## Crystals that contain oxygen: effective hole mass and band gap

We calculated the effective hole mass and band gap of 9 crystals that contain oxygen. The method was PBEsol, and the program was VASP.

```json
[
  {"crystal": "BaTi3Pb2O9", "structure": "Cmmm", "hole mass (mₑ)": 0.6, "band gap (eV)": 1.63},
  {"crystal": "TiGe4SnO8", "structure": "P2/m", "hole mass (mₑ)": 0.9, "band gap (eV)": 0.94},
  {"crystal": "Sr3HfTiO7", "structure": "I4mm", "hole mass (mₑ)": 1.4, "band gap (eV)": 1.84},
  {"crystal": "ZrTi3S7O", "structure": "Cm", "hole mass (mₑ)": 1.3, "band gap (eV)": 0.46},
  {"crystal": "CaHfAl2O6", "structure": "P4/mmm", "hole mass (mₑ)": 0.8, "band gap (eV)": 2.16},
  {"crystal": "YTaO4", "structure": "P2/c", "hole mass (mₑ)": 1.9, "band gap (eV)": 3.97},
  {"crystal": "Sr4ZrHfSn2O12", "structure": "I4/m", "hole mass (mₑ)": 1.1, "band gap (eV)": 3.40},
  {"crystal": "ZrTiPb2O6", "structure": "P4/mbm", "hole mass (mₑ)": 0.6, "band gap (eV)": 1.38},
  {"crystal": "NbVWO8", "structure": "Cm", "hole mass (mₑ)": 2.2, "band gap (eV)": 1.26}
]
```

Knowing the band gap of a crystal in this table does not help predict its effective hole mass. 5 crystals in the table contain titanium. Their mean band gap is 1.25 eV. The remaining crystals average 2.70 eV. Band gaps calculated with PBEsol are usually smaller than measured ones.